Crystals that contain silicon: volume per atom, Poisson's ratio and transverse speed of sound

For 10 crystals that contain silicon, the volume per atom, Poisson's ratio and transverse speed of sound listed here come from calculations with MACE-MPA-0, carried out in MACE. One column stands apart: the mean atomic mass is read off the formula, not obtained from the calculations.

```
crystal    structure  mean atomic mass (u)  volume per atom (Å³)  Poisson's ratio  transverse speed of sound (km/s)
Ba5Si3        I4/mcm                    96                37.009             0.30                              1.69
W3Si4Ge2        C2/m                    90                14.079             0.22                              4.09
FePtSiGe        P2_1                    88                13.990             0.35                              1.92
Pd2SiGe       Pmc2_1                    78                15.522             0.32                              2.44
Ru2SiGe       Pmc2_1                    76                14.429             0.27                              3.51
W2MoSi6         C2/m                    70                13.528             0.23                              4.73
WSiC2         P6_3mc                    59                11.483             0.28                              3.09
Ga4SiGeS2        I-4                    55                22.260             0.32                              2.47
MoSi2         P6_222                    51                13.472             0.23                              5.27
Ni4Si3Ge        P2_1                    49                12.478             0.31                              3.27
```

As a rule, crystals with a higher Poisson's ratio here have a lower transverse speed of sound, though the pattern is not without exceptions. The trend does not always hold. Ga4SiGeS2 has a higher Poisson's ratio than Ba5Si3 (0.32 against 0.30), yet its transverse speed of sound is higher: 2.47 km/s compared with 1.69 km/s. Among the 3 entries that contain tungsten, the mean Poisson's ratio is 0.24, while for the others it is 0.30. The Poisson's ratio spans a range from 0.22 for W3Si4Ge2 up to 0.35 for FePtSiGe.